The table below lists the elastic constant C12 and Young's modulus of 8 crystals that contain indium, as calculated with SevenNet-l3i5 in SevenNet.

```
crystal             C12 (GPa)  Young's modulus (GPa)
AlInSbN (R3m)              51                  40.55
InAuPdSn (P3m1)            76                  43.58
In6Sb3As2P (P31m)          33                  44.67
AlInSe3 (P6_3/mmc)         63                  49.34
Mg4NbInO8 (I-4)            70                  77.07
In2CO (R3m)                87                 112.99
Ga2InBiO6 (P-3m1)         120                 150.05
ScAl2InO6 (P-3m1)         144                 233.72
```

Crystals with a higher elastic constant C12 tended to have a higher Young's modulus as well. One exception was InAuPdSn, whose elastic constant C12 of 76 GPa was higher than the 63 GPa of AlInSe3, while its Young's modulus, 43.58 GPa, was lower than that of AlInSe3, 49.34 GPa. A mean Young's modulus of 143.46 GPa was found for the 4 crystals that contain oxygen, against 44.53 GPa for the rest.